# Computed density, mean nearest-neighbour distance and band gap for a set of crystals of three elements

We calculated the density, mean nearest-neighbour distance and band gap of 10 crystals of three elements with PBE+U, using SIESTA, and the results are collected in the following table. The mean atomic mass is not a calculated quantity but follows directly from the chemical formula.

| crystal | structure | mean atomic mass (u) | density (g/cm³) | mean nearest-neighbour distance (Å) | band gap (eV) |
|---|---|---|---|---|---|
| WTeO6 | P4mm | 51 | 5.757 | 1.8886 | 0.00 |
| TiRuO3 | R-3 | 39 | 6.091 | 2.0247 | 0.44 |
| TaNbO5 | C2/m | 51 | 5.944 | 1.9439 | 1.68 |
| HfTi3O8 | Cmmm | 38 | 5.456 | 1.9975 | 2.22 |
| K2NiO2 | I4/mmm | 34 | 2.739 | 2.1358 | 2.41 |
| CaTiO3 | Imma | 27 | 3.862 | 2.0549 | 2.55 |
| ZrTiO4 | P2_1 | 34 | 5.069 | 2.0217 | 2.63 |
| Li8HfO6 | R-3 | 22 | 3.974 | 1.9558 | 5.31 |
| K2NiF4 | I4/mmm | 30 | 3.245 | 2.2057 | 5.34 |
| CsCaF3 | cubic perovskite | 46 | 4.060 | 2.4623 | 7.00 |

Of all entries, CsCaF3 shows the largest mean nearest-neighbour distance, 2.4623 Å, and WTeO6 the smallest, 1.8886 Å. There is a tendency for the band gap to increase along with the mean nearest-neighbour distance: crystals with a larger mean nearest-neighbour distance mostly have a larger band gap. One departure from the trend involves TiRuO3 and Li8HfO6: TiRuO3 has the larger mean nearest-neighbour distance of the two (2.0247 Å versus 1.9558 Å) but the smaller band gap (0.44 eV versus 5.31 eV). K2NiO2 and ZrTiO4 likewise do not follow the tendency. With 2.1358 Å, the mean nearest-neighbour distance of K2NiO2 is larger than the 2.0217 Å of ZrTiO4, but its band gap (2.41 eV) is smaller than that of ZrTiO4 (2.63 eV).